For 10 tellurium vacancies, the gap between filled and empty levels and defect formation energy were calculated with r2SCAN+rVV10 using the unnamed plane-wave code, and the results are collected in the following table.

| crystal | crystal structure | defect | gap between filled and empty levels (eV) | defect formation energy (eV) |
|---|---|---|---|---|
| Mo2Te3Se | P3m1 | Te vacancy (site 3 of 3), cell of 23 atoms | 0.00 | 2.974 |
| W3MoTe4Se4 | Pm | Te vacancy (site 2 of 4), cell of 23 atoms | 0.00 | 2.932 |
| ScGe2SbTe5 | P3m1 | Te vacancy (next to 3 Sc), cell of 35 atoms | 0.00 | 3.492 |
| WMo3Te7S | Cm | Te vacancy (site 3 of 7), cell of 23 atoms | 0.04 | 3.233 |
| BiSb3Te5Se | R3m | Te vacancy (site 3 of 5), cell of 29 atoms | 0.30 | 1.548 |
| WMo3Te7Se | P3m1 | Te vacancy (site 7 of 7), cell of 35 atoms | 0.42 | 2.841 |
| GeBi4Te7 | P-3m1 | Te vacancy (site 1 of 4), cell of 35 atoms | 0.52 | 1.824 |
| MoTe2 | R3m | Te vacancy (site 1 of 2), cell of 35 atoms | 0.60 | 2.361 |
| MgZn2Cd2Te5 | R3m | Te vacancy (next to 1 Mg and 3 Zn), cell of 29 atoms | 1.37 | 3.652 |
| Zn3Te2Se | I-4m2 | Te vacancy, cell of 29 atoms | 1.75 | 3.296 |

Sorting the crystals by gap between filled and empty levels reveals no consistent pattern in their defect formation energy. The highest defect formation energy in the table belongs to the Te vacancy in MgZn2Cd2Te5 (3.652 eV), while the Te vacancy in BiSb3Te5Se has the lowest (1.548 eV). Each defect is taken to be neutral, and its energy is computed for atoms exchanged with the pure elements.